**Table of maximum zone-centre phonon frequency without LO shift, volume per atom, shear modulus and elastic constant C44 for crystals of space group P4_2/mmc**

This table records the maximum zone-centre phonon frequency without LO shift, volume per atom, shear modulus and elastic constant C44 calculated for 7 crystals of space group P4_2/mmc. UPET was used with PET-OMAD-S throughout.

| crystal | max. phonon at Γ, no LO shift (cm⁻¹) | volume per atom (Å³) | shear modulus (GPa) | C44 (GPa) |
|---|---|---|---|---|
| SrAgAs | 314.5 | 30.78 | 11 | 4.50 |
| AgGeAs | 283.7 | 21.97 | 13 | 3.93 |
| PdS | 412.3 | 18.35 | 18 | 13.64 |
| PtS | 461.4 | 18.29 | 29 | 26.47 |
| PdO | 623.2 | 12.31 | 34 | 29.06 |
| Ti2AlW | 321.8 | 15.59 | 63 | 45.08 |
| AlWMo2 | 349.8 | 14.99 | 133 | 110.10 |

The highest elastic constant C44 in the table, 110.10 GPa, was found for AlWMo2. The lowest, 3.93 GPa, was found for AgGeAs. The shear modulus tended to follow the elastic constant C44. Crystals whose elastic constant C44 was higher generally showed a higher shear modulus. The tendency did not hold for SrAgAs and AgGeAs. SrAgAs had an elastic constant C44 of 4.50 GPa and a shear modulus of 11 GPa, while AgGeAs had 3.93 GPa and 13 GPa, so the higher elastic constant C44 came with the lower shear modulus.